### A comparison of lattice parameter c, band gap and density among crystals of space group I-4

Using BEEF-vdW calculations run in VASP, the lattice parameter c, band gap and density were determined for 12 crystals of space group I-4. The results are shown below.

| crystal | c (Å) | band gap (eV) | density (g/cm³) |
|---|---|---|---|
| HfTiGe2O8 | 10.5825 | 2.573 | 6.74 |
| MgCdSn2P4 | 11.6844 | 0.816 | 3.96 |
| ZrHfGe2O8 | 10.6965 | 3.950 | 7.00 |
| Hg2GeSnP4 | 11.4404 | 0.000 | 5.91 |
| Al2CuAgTe4 | 12.2582 | 1.006 | 5.03 |
| AlAgPbTe4 | 12.2258 | 0.000 | 5.54 |
| MgCuAgSiSe4 | 11.5823 | 0.665 | 4.54 |
| MgBePb2As4 | 12.2864 | 0.000 | 5.66 |
| MgCdPb2P4 | 12.1067 | 0.000 | 5.03 |
| InTlAg2S4 | 11.7247 | 0.000 | 5.17 |
| ZnCu2GeTe4 | 12.2345 | 0.000 | 5.58 |
| MgCdSi2P4 | 10.4175 | 1.709 | 3.06 |

Of the crystals listed, ZrHfGe2O8 has the highest density (7.00 g/cm³), while the lowest density belongs to MgCdSi2P4 (3.06 g/cm³). Within this set, the lattice parameter c of a crystal gives little indication of its density. Averaged over the 3 crystals that contain cadmium, the density is 4.02 g/cm³, compared with 5.69 g/cm³ for the others.

These calculations do not settle whether every crystal listed can be made, and some of them have so far existed only on paper.